**Surface energy and mean nearest-neighbour distance across films with (110) faces**

Below are 10 films with (110) faces with their surface energy and mean nearest-neighbour distance, calculated with SevenNet-l3i5 using SevenNet 0.13.0.

| crystal | crystal structure | film | surface energy (J/m²) | mean nearest-neighbour distance (Å) |
|---|---|---|---|---|
| Al2CoNi(110) | P4/mmm | 8.2 Å | 1.57 | 2.43 |
| TiAl(110) | P4/mmm | 6.0 Å | 1.51 | 2.83 |
| TiAlNiRu(110) | P4mm | 10.7 Å | 1.59 | 2.52 |
| MnAl2Ni(110) | P4/mmm | 9.9 Å | 1.65 | 2.51 |
| PbBi(110) | P4/mmm | 7.3 Å | 0.26 | 3.40 |
| MgIr2Si(110) | Heusler | 6.3 Å | 1.15 | 2.55 |
| InP(110) | zinc blende | 8.4 Å | 0.57 | 2.56 |
| MnAu2(110) | I4/mmm | 9.4 Å | 0.77 | 2.78 |
| LiMg2Ag(110) | Heusler | 11.8 Å | 0.53 | 2.85 |
| HfTaSi(110) | Fmmm | 6.7 Å | 2.16 | 2.67 |

As a rule, a larger mean nearest-neighbour distance comes with a lower surface energy here, with some exceptions. Compare TiAl(110) and InP(110). The mean nearest-neighbour distance is 2.83 Å for TiAl(110) and 2.56 Å for InP(110), so TiAl(110) has the larger mean nearest-neighbour distance. Still, its surface energy of 1.51 J/m² is higher than the 0.57 J/m² of InP(110). TiAl(110) and LiMg2Ag(110) are almost level in mean nearest-neighbour distance, at 2.83 Å and 2.85 Å. In surface energy they are well apart, at 1.51 J/m² and 0.53 J/m².